The table below lists the volume per atom and minimum optical phonon frequency of 17 crystals that contain selenium, which I calculated with LDA in VASP.

| crystal | volume per atom (Å³) | min. optical phonon at Γ (cm⁻¹) |
|---|---|---|
| HfHg2Se4 (I-4) | 26.9 | 28.6 |
| Sc2ZnSe2S2 (Cmm2) | 24.4 | 35.5 |
| Mg2SeS (P3m1) | 23.6 | 69.3 |
| GeSnSe2 (Cm) | 23.4 | 35.0 |
| ZnHgSe2 (P-4m2) | 24.8 | 37.8 |
| HgCdSe2 (P-4m2) | 27.8 | 27.1 |
| Zn3Te2Se (P3m1) | 25.3 | 35.3 |
| Na2CdSe2O6 (R-3m) | 14.0 | -140.7 |
| WMoSe4 (P-6m2) | 19.6 | 27.1 |
| MgSe (wurtzite) | 25.4 | 53.7 |
| YHSe (P-6m2) | 15.6 | 197.0 |
| Pb2SeS (C2/m) | 26.3 | 40.8 |
| SnPbSe2 (R-3m) | 26.7 | 47.9 |
| Mg6ZnCdSe8 (Cmmm) | 19.7 | -36.0 |
| ZnCdSe2 (R3m) | 24.4 | 41.0 |
| WSe2 (P6_3/mmc) | 19.6 | 25.4 |
| GeBiSbSe4 (I-4m2) | 25.8 | -109.6 |

YHSe had the highest minimum optical phonon frequency in the table (197.0 cm⁻¹), and Na2CdSe2O6 had the lowest minimum optical phonon frequency (-140.7 cm⁻¹). Across these crystals, knowing the volume per atom told little about the minimum optical phonon frequency. We read each negative value in the phonon frequencies as an imaginary frequency. Its presence meant the structure was unstable in the form we had.